Calculated mean nearest-neighbour distance and surface energy of films with (110) faces

We calculate the mean nearest-neighbour distance and surface energy of 14 films with (110) faces. We use SevenNet-l3i5 and run the calculations in SevenNet 0.13.0. The table below shows the results.

```json
[
  {"crystal": "W(110)", "crystal structure": "bcc", "film": "4.5 Å", "mean nearest-neighbour distance (Å)": 2.6880, "surface energy (J/m²)": 3.37},
  {"crystal": "ScNiSb(110)", "crystal structure": "half-Heusler", "film": "14.9 Å", "mean nearest-neighbour distance (Å)": 2.6255, "surface energy (J/m²)": 1.23},
  {"crystal": "Ti2Co(110)", "crystal structure": "I4/mmm", "film": "10.4 Å", "mean nearest-neighbour distance (Å)": 2.5245, "surface energy (J/m²)": 1.57},
  {"crystal": "HfSnS4(110)", "crystal structure": "I4_1/a", "film": "6.6 Å", "mean nearest-neighbour distance (Å)": 2.5121, "surface energy (J/m²)": 0.39},
  {"crystal": "Al2Cu(110)", "crystal structure": "antifluorite", "film": "8.1 Å", "mean nearest-neighbour distance (Å)": 2.4887, "surface energy (J/m²)": 1.19},
  {"crystal": "Fe(110)", "crystal structure": "bcc", "film": "17.7 Å", "mean nearest-neighbour distance (Å)": 2.4444, "surface energy (J/m²)": 1.51},
  {"crystal": "Fe3Pd(110)", "crystal structure": "Fm-3m", "film": "8.3 Å", "mean nearest-neighbour distance (Å)": 2.4408, "surface energy (J/m²)": 1.80},
  {"crystal": "CoNi(110)", "crystal structure": "P4/mmm", "film": "8.6 Å", "mean nearest-neighbour distance (Å)": 2.4365, "surface energy (J/m²)": 2.60},
  {"crystal": "TaNiSi(110)", "crystal structure": "half-Heusler", "film": "4.0 Å", "mean nearest-neighbour distance (Å)": 2.3926, "surface energy (J/m²)": 1.93},
  {"crystal": "NiCu2(110)", "crystal structure": "fluorite", "film": "9.4 Å", "mean nearest-neighbour distance (Å)": 2.3572, "surface energy (J/m²)": 1.23},
  {"crystal": "GaP(110)", "crystal structure": "zinc blende", "film": "9.6 Å", "mean nearest-neighbour distance (Å)": 2.3503, "surface energy (J/m²)": 0.67},
  {"crystal": "YScN2(110)", "crystal structure": "P4/mmm", "film": "9.5 Å", "mean nearest-neighbour distance (Å)": 2.2634, "surface energy (J/m²)": 0.83},
  {"crystal": "NbC(110)", "crystal structure": "rock salt", "film": "9.4 Å", "mean nearest-neighbour distance (Å)": 2.1707, "surface energy (J/m²)": 2.43},
  {"crystal": "SiO2(110)", "crystal structure": "C222_1", "film": "4.4 Å", "mean nearest-neighbour distance (Å)": 1.6385, "surface energy (J/m²)": 0.55}
]
```

At the top of the surface energy scale stands W(110), with 3.37 J/m². At the bottom stands HfSnS4(110), with 0.39 J/m². The mean nearest-neighbour distance neither rises nor falls in any clear way with the surface energy here.